A table of electronic permittivity, effective electron mass, band gap and birefringence for crystals of space group I4/mmm that contain chlorine

The following table collects electronic permittivity, effective electron mass, band gap and birefringence for 6 crystals of space group I4/mmm that contain chlorine. These are calculated values, obtained with PBEsol using VASP 6.6.1.

| crystal | electronic relative permittivity | electron mass (mₑ) | band gap (eV) | birefringence, extraordinary less ordinary index |
|---|---|---|---|---|
| Mg3H2Cl4 | 2.8 | 0.646 | 3.708 | -0.06 |
| K2CdCl4 | 2.8 | 0.489 | 3.222 | -0.03 |
| K4IBr2Cl | 3.0 | 0.330 | 3.810 | -0.01 |
| K2Na3Cl5 | 2.5 | 0.419 | 4.811 | -0.01 |
| Ag3BrCl2 | 5.8 | 0.226 | 0.439 | 0.01 |
| K4I2BrCl | 3.1 | 0.321 | 3.540 | 0.02 |

The effective electron mass ranges from 0.226 mₑ for Ag3BrCl2 to 0.646 mₑ for Mg3H2Cl4. Crystals with a higher birefringence tend to have a smaller effective electron mass. An exception is K4I2BrCl. Its birefringence (0.02) is higher than that of Ag3BrCl2 (0.01), while its effective electron mass (0.321 mₑ) is larger than that of Ag3BrCl2 (0.226 mₑ). If we take the 3 crystals that contain bromine, their mean effective electron mass is 0.292 mₑ. For the remaining crystals it is 0.518 mₑ.